## Crystals that contain platinum: density of states near the Fermi level and Fermi velocity

For 8 crystals that contain platinum, the density of states near the Fermi level and Fermi velocity were computed at the PBEsol level in CP2K 2026.2 and are listed here. The crystal structures had been relaxed with r2SCAN before these calculations. The column for mean atomic mass came from the formula alone, not from the calculations.

```
crystal   structure  DOS within 0.2 eV of the Fermi level (states/eV per atom)  mean atomic mass (u)  mean Fermi velocity (×10⁵ m/s)
AgPtBi2       P-3m1                                                      0.356                   180                             7.6
AlCuPt2      P4/mmm                                                      0.182                   120                             6.0
CoPtW2         Pmm2                                                      0.566                   155                             4.4
CuPtW2         Pmm2                                                      0.530                   157                             4.0
InPt3    Cu3Au type                                                      0.766                   175                             3.8
TiAl2Pt      P4/mmm                                                      0.370                    74                             3.7
PtRu        WC type                                                      1.362                   148                             3.6
PdPt3        I4/mmm                                                      1.844                   173                             3.3
```

The Fermi velocity was highest for AgPtBi2 (7.6 ×10⁵ m/s) and lowest for PdPt3 (3.3 ×10⁵ m/s). The density of states near the Fermi level and the Fermi velocity mostly moved in opposite directions: where the density of states near the Fermi level was higher, the Fermi velocity was usually lower. Comparing CoPtW2 with TiAl2Pt gave an exception. CoPtW2 had a higher density of states near the Fermi level, 0.566 states/eV per atom against 0.370 states/eV per atom, and still a Fermi velocity that was higher, 4.4 ×10⁵ m/s against 3.7 ×10⁵ m/s.